Table of volume per atom and density for crystals that contain tin

The table lists the volume per atom and density of 10 crystals that contain tin, as calculated with PBE in VASP. Unlike the other columns, the mean atomic mass follows from the formula alone. Slightly too large volumes, and hence slightly too low densities, are usually given by PBE.

```
crystal  structure  volume per atom (Å³)  density (g/cm³)  mean atomic mass (u)
GaSnP         P6mm                  21.4            5.683                  73.1
Sn3PbS4      Pm-3m                  25.6            5.616                  86.4
MgSn2N2       Cmmm                  26.6            3.622                  57.9
Sn4Te        Pm-3m                  40.3            4.967                 120.5
Sn2S      P4_2/nmc                  28.4            5.248                  89.8
Sn3O2         R-3c                  19.3            6.686                  77.6
Ga2SnO3     I4/mmm                  17.4            4.856                  51.0
SnPbF       P4/nmm                  23.2            8.222                 115.0
Sn4Se3      P4/nmm                  28.0            6.034                 101.7
SnF3     ReO3 type                  19.9            3.675                  43.9
```

Crystals with a larger volume per atom mostly have a higher mean atomic mass as well. An exception is seen for MgSn2N2 and Sn3O2: MgSn2N2 has the larger volume per atom of the two (26.6 Å³ against 19.3 Å³), yet its mean atomic mass is lower (57.9 u against 77.6 u). The volume per atom is largest for Sn4Te and smallest for Ga2SnO3, with values of 40.3 Å³ and 17.4 Å³ respectively.